Calculations with PBEsol, performed in SIESTA 5.4.2, provide the net spin moment per atom and work function of the 9 films that contain chromium tabulated below. The crystal structures had been relaxed with PBE beforehand.

| crystal | crystal structure | film | net moment per atom (μB) | work function (eV) |
|---|---|---|---|---|
| VCrBC(110) | – | 8 Å, Cr at the surface | 0.005 | 4.9 |
| CrMoSiGe(001) | P2_1 | 9.7 Å | 0.316 | 4.1 |
| Cr3Fe2B5(001) | – | 7 Å, Fe at the surface | 0.378 | 4.7 |
| ZrTiCrN3(010) | Imm2 | 8.8 Å | 0.396 | 3.0 |
| CrAgSe2(11-20) | R3m | 7.5 Å | 0.750 | 5.0 |
| CrNiTe2(010) | Imm2 | 17.1 Å | 0.831 | 4.5 |
| Cr3Se4(001) | C2/m | 17.2 Å | 1.429 | 4.8 |
| CrSb(10-10) | NiAs type | 3.5 Å | 1.625 | 4.7 |
| CrTe(11-20) | NiAs type | 4.1 Å | 2.000 | 4.3 |

Within this set, the work function shows no evident dependence on the net spin moment per atom.